The following values of the density of states near the Fermi level and work function refer to 15 films with (100) faces and were obtained from RPBE calculations performed with GPAW. The structural parameters on which these values rest were obtained in an earlier relaxation with PBEsol.

```
crystal         crystal structure                     film  DOS within 0.2 eV of the Fermi level (states/eV per atom)  work function (eV)
V5Se2O8(100)                    –  11 Å, Se at the surface                                                      0.472                5.08
W2MoSi6(100)                    –  12 Å, Si at the surface                                                      0.324                4.64
HfCo2Si2(100)              I4/mmm                    3.7 Å                                                      0.810                4.47
ZrCuSi2(100)               P4/nmm                    3.7 Å                                                      0.656                4.47
ZrCuSiAs(100)              P4/nmm                    7.3 Å                                                      0.504                4.40
WMoSi4(100)                  C2/m                   15.6 Å                                                      0.286                4.40
W2MoSi5As(100)                  –  12 Å, As at the surface                                                      0.415                4.33
FeCoPt(100)                  Imm2                    6.6 Å                                                      1.000                4.29
W3BiP2(100)                     –   8 Å, Bi at the surface                                                      0.528                4.25
Ta3Ga2(100)                P4/mbm                   13.7 Å                                                      0.565                4.21
LaYNi4Si4(100)                  –    8 Å, Y at the surface                                                      0.673                4.16
TiVSi2(100)                  Immm                    6.8 Å                                                      0.787                3.88
InAgBi(100)                  Imm2                    8.0 Å                                                      0.373                3.86
Ti4CN(100)                  I-4m2                    8.3 Å                                                      0.551                3.32
NaAlSi(100)                P4/nmm                   12.3 Å                                                      0.079                3.27
```

Within this table, the density of states near the Fermi level and the work function show no clear relation to each other. For the subset of 3 crystals that contain molybdenum, the average density of states near the Fermi level amounts to 0.342 states/eV per atom, whereas the other crystals give an average of 0.583 states/eV per atom.